# Crystals that contain platinum, computed mean nearest-neighbour distances

Below are mean nearest-neighbour distances of 9 crystals that contain platinum. The values come from PBEsol calculations run in VASP. Mean atomic mass is not a calculated result. It follows from the formula.

```
crystal     structure  mean nearest-neighbour distance (Å)  mean atomic mass (u)
AgPt7           Fm-3m                                2.775                184.18
NaMgPt4           P-6                                2.755                137.94
AgPtW6           Pm-3                                2.566                175.75
Tl2Pt4P3I3       P3m1                                2.541                138.56
Co2PtMo        I4/mmm                                2.541                102.22
AlCuPt           Imma                                2.516                 95.20
GaPtRe2          Pmmm                                2.507                159.31
Na4PtO4          I4/m                                2.094                 39.00
Co2NiPtB4          Pm                                1.964                 51.86
```

Crystals with a larger mean nearest-neighbour distance mostly have a higher mean atomic mass as well. Compare Co2PtMo and GaPtRe2: mean nearest-neighbour distance is 2.541 Å and 2.507 Å, mean atomic mass is 102.22 u and 159.31 u. So Co2PtMo has the larger mean nearest-neighbour distance but the lower mean atomic mass.